Calculated values of ionisation energy and band gap are given below for 15 films that contain oxygen. All were obtained with PBE+D3(BJ) using CP2K 2026.2. The geometries used here had been relaxed with PBEsol.

| crystal | crystal structure | film | ionisation energy (eV) | band gap (eV) |
|---|---|---|---|---|
| La2SeO2(11-20) | P-3m1 | 6.1 Å | 3.8 | 1.933 |
| Mg3Zn2O5(001) | Immm | 15.0 Å | 4.3 | 1.350 |
| Mg2ZnCdO4(11-20) | R-3m | 7.7 Å | 4.6 | 0.464 |
| MgO(110) | rock salt | 22.3 Å | 4.8 | 2.137 |
| MgZnO2(11-20) | P3m1 | 8.2 Å | 5.7 | 2.113 |
| Zn3CdO4(11-20) | P3m1 | 8.2 Å | 5.9 | 1.019 |
| Cd2SnO4(010) | Pbam | 10.0 Å | 5.9 | 0.719 |
| ZnGaTlO4(11-20) | R3m | 8.5 Å | 6.0 | 0.537 |
| MgZn3O4(010) | Cm | 6.5 Å | 6.0 | 1.841 |
| AlBiO3(11-20) | R-3 | 7.6 Å | 6.0 | 2.530 |
| InGaZnO4(11-20) | R3m | 8.3 Å | 6.1 | 1.413 |
| Ga2O3(0001) | R-3c | 4.5 Å | 6.2 | 2.450 |
| GaInO3(0001) | R-3 | 14.1 Å | 6.3 | 1.778 |
| GaAuO3(010) | Cc | 18.8 Å | 6.3 | 1.336 |
| LuGaO3(001) | C2/m | 11.9 Å | 6.5 | 1.676 |

Among the crystals listed, LuGaO3(001) has the highest ionisation energy, at 6.5 eV, and La2SeO2(11-20) the lowest, at 3.8 eV. The values in the table give no indication of a clear link between the band gap and the ionisation energy.

When the 6 crystals that contain gallium are taken separately, their mean ionisation energy is 6.2 eV, against 5.2 eV for all others. The band gap of Mg3Zn2O5(001) (1.350 eV) is nearly the same as that of GaAuO3(010) (1.336 eV), but the ionisation energy differs clearly: 4.3 eV against 6.3 eV.